Density and volume per atom, computed for crystals of three elements

For 9 crystals of three elements, this entry gives density and volume per atom as obtained from PBE calculations in VASP. Mean atomic masses in the table come directly from the formulas, not from the calculations.

| crystal | structure | density (g/cm³) | volume per atom (Å³) | mean atomic mass (u) |
|---|---|---|---|---|
| ZrTa2C2 | P-3m1 | 11.5 | 13.7 | 95.4 |
| HfTaN3 | R3c | 10.9 | 12.2 | 80.3 |
| Ta2AlN2 | P6/mmm | 8.9 | 15.6 | 83.4 |
| GaIn3As4 | P1 | 5.3 | 28.2 | 89.2 |
| AlIn3As4 | P-4m2 | 5.0 | 28.0 | 83.9 |
| Cd3SeS2 | P3m1 | 4.8 | 27.4 | 80.1 |
| MgCd3Se4 | P6/mmm | 4.8 | 29.5 | 84.7 |
| MgZr2O3 | I4/mmm | 4.6 | 15.4 | 42.5 |
| InH2F3 | P6/mmm | 3.8 | 12.7 | 29.0 |

A higher mean atomic mass goes, on the whole, with a higher density. Compared with HfTaN3, MgCd3Se4 has a higher mean atomic mass, 84.7 u against 80.3 u. Even so, its density of 4.8 g/cm³ is lower than that of HfTaN3, 10.9 g/cm³. Volumes per atom of 29.5 Å³ for MgCd3Se4 and 12.2 Å³ for HfTaN3 explain the order. The atoms of MgCd3Se4 are heavier, yet they take up more room by a greater factor, so MgCd3Se4 is the less dense crystal.